**Niobium vacancies, calculated defect formation energy, maximum shift of a host atom and outward shift of the neighbours**

This entry records defect formation energy, maximum shift of a host atom and outward shift of the neighbours for 7 niobium vacancies. None of the values are measured: each comes from a PET-OMAD-S calculation in UPET.

| crystal | crystal structure | defect | defect formation energy (eV) | max. shift of a host atom (Å) | mean outward shift of neighbours (Å) |
|---|---|---|---|---|---|
| Nb | bcc | Nb vacancy, cell of 31 atoms | 2.6 | 0.077 | -0.1 |
| TaNbP2 | Imm2 | Nb vacancy, cell of 31 atoms | 3.7 | 0.037 | 0.0 |
| NbW2 | I4/mmm | Nb vacancy, −1.6% biaxial strain in the (001) plane, cell of 26 atoms | 4.2 | 0.024 | 0.0 |
| Nb3CN2 | P-6m2 | Nb vacancy (next to 3 C and 3 N), cell of 23 atoms | 4.7 | 0.132 | 0.1 |
| TiTa2NbC4 | P2/m | Nb vacancy, cell of 31 atoms | 5.3 | 0.090 | 0.0 |
| Nb2PdS6 | – | Nb vacancy, sheet, cell of 26 atoms | 6.2 | 1.485 | 0.0 |
| NbWS4 | – | Nb vacancy, sheet, cell of 35 atoms | 7.3 | 0.112 | 0.0 |

Of the crystals listed, the Nb vacancy in Nb2PdS6 has the largest maximum shift of a host atom, at 1.485 Å, whilst the Nb vacancy in NbW2 has the smallest, at 0.024 Å. Taken across the table, the crystals with the larger maximum shift of a host atom mostly show the higher defect formation energy too. Compare the Nb vacancy in Nb and the Nb vacancy in NbW2. Although the Nb vacancy in Nb has the larger maximum shift of a host atom (0.077 Å, with 0.024 Å for the Nb vacancy in NbW2), its defect formation energy is lower, at 2.6 eV against 4.2 eV.

The energies listed are for neutral defects, referenced to the pure elements for the atoms added or removed.